### Computed formation energy, density and volume per atom of crystals of space group P3m1

The table below covers 7 crystals of space group P3m1. Its columns give the formation energy, density and volume per atom. None of these values was measured. They come from r2SCAN calculations in VASP. Unlike the other columns, the mean atomic mass depends only on the formula.

| crystal | formation energy (eV/atom) | density (g/cm³) | volume per atom (Å³) | mean atomic mass (u) |
|---|---|---|---|---|
| In3Cu | 0.1010 | 7.6 | 22.28 | 102.0 |
| GaIn4B3Sb8 | 0.2290 | 5.8 | 27.59 | 96.0 |
| In5Cu6Ag | 0.2060 | 8.3 | 17.72 | 88.6 |
| Ga3SbAs4 | −0.1902 | 5.1 | 25.44 | 78.8 |
| Al3As2N | −0.5610 | 3.7 | 18.33 | 40.8 |
| Sc3Ga5N8 | −1.0703 | 4.9 | 12.59 | 37.2 |
| TiSi2C3 | −0.2673 | 3.4 | 11.25 | 23.3 |

In most cases a larger volume per atom goes with a higher mean atomic mass. Compare GaIn4B3Sb8 with In3Cu. The volume per atom is 27.59 Å³ for GaIn4B3Sb8 and 22.28 Å³ for In3Cu. By the tendency, you would expect the opposite of what we find: the mean atomic mass of GaIn4B3Sb8 is lower, 96.0 u against 102.0 u. The largest volume per atom belongs to GaIn4B3Sb8 (27.59 Å³). The smallest volume per atom belongs to TiSi2C3 (11.25 Å³).